12 crystals of space group P3m1 that contain germanium listed. Their Young's modulus and elastic constant C13 were calculated with PET-OMat-S, run in UPET. Mean atomic mass is not a calculated result. It follows from the formula.

```
crystal	mean atomic mass (u)	Young's modulus (GPa)	C13 (GPa)
Ge5Pb3	123.1	48.49	23
Ge3Pb	106.3	59.12	25
Ge7Pb	89.5	70.96	25
CdGeSbN	80.2	56.61	26
Si2Ge3Sn3	78.8	69.71	29
Si6Ge7Sn2C	57.9	80.83	34
Si5Ge2Sn5	73.3	55.49	42
Si3GeC4	25.6	400.56	48
Si4GeC	32.8	139.88	54
Co2Ni2SiGe	56.0	124.30	104
CoNi3SiGe	56.0	153.30	105
TaGeC2	69.4	193.84	119
```

Crystals with a higher mean atomic mass mostly have a lower Young's modulus. Not without exceptions. Not all pairs follow. For Ge7Pb, mean atomic mass is 89.5 u and Young's modulus is 70.96 GPa. For Si5Ge2Sn5, mean atomic mass is 73.3 u and Young's modulus is 55.49 GPa. So the higher mean atomic mass comes with the higher Young's modulus here. Young's modulus runs from 48.49 GPa for Ge5Pb3 up to 400.56 GPa for Si3GeC4.